## Computed electron affinity, minimum direct gap and ionisation energy of selected films with (100) faces that contain oxygen

Listed here are 8 films with (100) faces that contain oxygen with their electron affinity, minimum direct gap and ionisation energy. The values were calculated with PBE0@PBE, using GPAW 26.7.0. The geometries were taken from an earlier relaxation with r2SCAN.

```
crystal       crystal structure    film  electron affinity (eV)  minimum direct gap (eV)  ionisation energy (eV)
InHO2(100)               Pmn2_1   5.0 Å                    3.98                      3.8                   7.786
MgSb2O6(100)           P4_2/mnm   9.5 Å                    5.71                      4.2                   9.942
GeO2(100)                rutile  11.1 Å                    5.45                      4.7                  10.122
HfNbNO3(100)               P2_1  14.9 Å                    3.43                      4.8                   8.231
K2HBrO(100)              P2_1/m   6.3 Å                    0.65                      5.5                   6.196
LaLuO3(100)              P2_1/m  11.9 Å                    1.32                      5.8                   6.970
HfO2(100)                  C2/m  18.9 Å                    1.36                      6.1                   7.289
CaSO4(100)                 Cmcm   7.0 Å                    0.94                      8.3                   9.175
```

Of the crystals listed, MgSb2O6(100) has the largest electron affinity, at 5.71 eV, and K2HBrO(100) the smallest, at 0.65 eV. The minimum direct gap and the electron affinity broadly move in opposite directions: where the former is larger, the latter is usually smaller. The tendency does not hold for HfO2(100) and K2HBrO(100). With a minimum direct gap of 6.1 eV, HfO2(100) exceeds K2HBrO(100) (5.5 eV), while its electron affinity of 1.36 eV is larger than the 0.65 eV of K2HBrO(100).